### Formation energy, mean nearest-neighbour distance and density of crystals that contain oxygen

Calculations with MACE-MPA-0 in MACE were carried out for 17 crystals that contain oxygen, and the resulting formation energy, mean nearest-neighbour distance and density are tabulated below. Unlike the other values, the mean atomic mass is obtained from the formula alone.

```
crystal,structure,formation energy (eV/atom),mean nearest-neighbour distance (Å),mean atomic mass (u),density (g/cm³)
InAuO2,P6_3/mmc,-1.114,2.11,85.9,9.169
HfNbPb2O6,Pmm2,-2.401,2.12,78.2,8.976
ZrTa2NbO8,P-4m2,-2.768,2.06,56.2,8.478
InBiO3,R3c,-1.544,2.18,74.4,8.222
Hf3SnO8,I2_12_12_1,-3.214,2.07,65.2,7.612
GeSnO4,Imm2,-1.761,1.95,42.6,6.338
NbInO4,P2/c,-2.348,1.99,45.3,5.948
LaYO3,R3c,-3.628,2.28,55.2,5.679
Ba2SrTi3O9,Cmm2,-3.248,2.09,43.3,5.519
NaNbO2,P6_3/mmc,-2.248,2.22,37.0,5.416
ZrSiGe2O8,C2/m,-2.377,1.86,32.7,5.411
Ba2SrCaTi4O12,I4/mmm,-3.234,2.14,39.3,5.198
MgZn4O5,Imm2,-1.806,2.00,36.6,4.911
CaZnO2,R-3m,-2.226,2.26,34.4,4.742
NbAlO4,C2/m,-2.950,1.89,30.6,4.135
Sc2Ge2O7,C2/m,-2.706,1.82,31.6,4.077
HfTiSi6O16,C2,-3.043,1.65,27.1,2.655
```

The mean atomic mass mostly increases along with the density. An exception is GeSnO4: its density is higher than that of LaYO3 (6.338 g/cm³ against 5.679 g/cm³), yet its mean atomic mass is lower (42.6 u against 55.2 u). The atoms of LaYO3 occupy more volume than those of GeSnO4 (16.129 Å³ against 11.149 Å³). This is why LaYO3 is the less dense crystal, even though its atoms are heavier. The mean density is 7.780 g/cm³ for the 3 crystals that contain indium and 5.653 g/cm³ for all others in the table. The density ranges from 2.655 g/cm³ for HfTiSi6O16 to 9.169 g/cm³ for InAuO2.